### Maximum zone-centre phonon frequency without LO shift and volume per atom of crystals that contain germanium

This page collects calculated maximum zone-centre phonon frequency without LO shift and volume per atom for 11 crystals that contain germanium. The calculations used PBEsol in CP2K 2026.2.

| crystal | max. phonon at Γ, no LO shift (cm⁻¹) | volume per atom (Å³) |
|---|---|---|
| Ge3Sn (P3m1) | 253.59 | 26.755 |
| SiGeO4 (Cmmm) | 851.73 | 8.830 |
| Si3Ge (R3m) | 489.08 | 21.059 |
| TiGe2SnO6 (Fm-3m) | 846.65 | 12.378 |
| GePbTeS (R3m) | 183.33 | 26.870 |
| Si6GeSn5 (P3m1) | 450.41 | 26.824 |
| SiGe2Sn (P-4m2) | 352.65 | 25.547 |
| ZnGeN2 (R3m) | 729.97 | 11.782 |
| MoGe2 (I4/mmm) | 255.73 | 15.431 |
| GeSn3O8 (R-3) | 641.89 | 10.971 |
| CaYGeH (P-6m2) | 1191.70 | 22.141 |

The largest volume per atom in the table belongs to GePbTeS, at 26.870 Å³. The smallest belongs to SiGeO4, at 8.830 Å³. A higher maximum zone-centre phonon frequency without LO shift mostly goes with a smaller volume per atom here.

Compare CaYGeH (maximum zone-centre phonon frequency without LO shift 1191.70 cm⁻¹, volume per atom 22.141 Å³) with GeSn3O8 (maximum zone-centre phonon frequency without LO shift 641.89 cm⁻¹, volume per atom 10.971 Å³). Here the crystal with the higher maximum zone-centre phonon frequency without LO shift has the larger volume per atom. Another exception is Si6GeSn5 compared with MoGe2. The higher maximum zone-centre phonon frequency without LO shift belongs to Si6GeSn5, with 450.41 cm⁻¹ versus 255.73 cm⁻¹ for MoGe2. The volume per atom of Si6GeSn5 is still larger, at 26.824 Å³ versus 15.431 Å³ for MoGe2. 3 crystals in the table contain oxygen. Their mean volume per atom is 10.726 Å³, compared with 22.051 Å³ for the remaining ones.